The maximum gap near the Fermi level and distance to the site's neighbours shown here were calculated for 9 point defects in crystals that contain zinc with the unnamed code at the r2SCAN level.

| crystal | crystal structure | defect | max. gap near the Fermi level (eV) | mean distance to neighbours (Å) |
|---|---|---|---|---|
| Zn3Cd3TeSe5 | P3m1 | Cl-doped, cell of 36 atoms | 0.84 | 2.86 |
| Mg2ZnCdO4 | Amm2 | Ga-doped, cell of 32 atoms | 1.99 | 1.87 |
| Y2ZnNiO6 | R-3 | Cd-doped, cell of 40 atoms | 1.38 | 2.21 |
| ZnO | zinc blende | 3.7% Pb | 0.92 | 2.28 |
| MgZnO2 | P3m1 | Cu-doped, cell of 32 atoms | 1.14 | 1.99 |
| Mg2Zn2Hg3Te7 | Cm | 14.3% Sb | 0.33 | 2.75 |
| Zn2Cd2SeS3 | P3m1 | Br-doped, cell of 32 atoms | 1.08 | 2.78 |
| MgZn2O3 | I-4m2 | Al-doped, −2.4% biaxial strain in the (001) plane, cell of 30 atoms | 1.85 | 1.78 |
| ZnS | wurtzite | Nb-doped, cell of 36 atoms | 1.50 | 2.47 |

- The distance to the site's neighbours ranges from 1.78 Å for Al-doped MgZn2O3 to 2.86 Å for Cl-doped Zn3Cd3TeSe5.
- Crystals with larger distances to the site's neighbours mostly have smaller maximum gaps near the Fermi level.
- Compare Nb-doped ZnS and Cu-doped MgZnO2. With 2.47 Å, the distance to the site's neighbours of Nb-doped ZnS is larger than the 1.99 Å of Cu-doped MgZnO2, yet its maximum gap near the Fermi level, 1.50 eV, is larger than 1.14 eV.